**Calculated maximum shift of a host atom and defect formation energy of point defects in crystals that contain gallium**

We ran PBE calculations in VASP 6.6.1 for 7 point defects in crystals that contain gallium. The table gives the resulting maximum shift of a host atom and defect formation energy for each of them.

```
crystal    crystal structure                                             defect  max. shift of a host atom (Å)  defect formation energy (eV)
AlGa2P3                 C2/m                  Al interstitial, cell of 25 atoms                            2.6                           1.9
Ga2AsP                 P-4m2                        P vacancy, cell of 31 atoms                            0.8                           3.1
Ga2SbAs                  R3m                  Ga interstitial, cell of 29 atoms                            0.2                           1.6
GaIn3N4                   Pm  In-on-Ga antisite (site 2 of 2), cell of 32 atoms                            0.2                           1.0
Ga3In2As5                R3m  In-on-Ga antisite (site 1 of 3), cell of 30 atoms                            0.1                           0.2
GaAlN2                  P3m1  Al-on-Ga antisite (site 2 of 3), cell of 48 atoms                            0.1                          −1.9
Al6GaAs7                 R3m  Ga-on-Al antisite (site 2 of 6), cell of 42 atoms                            0.0                           0.3
```

Sorting the table by defect formation energy shows that the maximum shift of a host atom mostly increases along with it, in the sense that a higher defect formation energy tends to go with a larger maximum shift of a host atom. Not every crystal fits, though. The Ga-on-Al antisite in Al6GaAs7 has a defect formation energy of 0.3 eV against −1.9 eV for the Al-on-Ga antisite in GaAlN2, but its maximum shift of a host atom, at 0.0 Å, is smaller than the 0.1 Å of the Al-on-Ga antisite in GaAlN2. The maximum shift of a host atom spans from 0.0 Å for the Ga-on-Al antisite in Al6GaAs7 up to 2.6 Å for the Al interstitial in AlGa2P3.

The energies below are for neutral defects, taking the pure elements as the source and sink of atoms.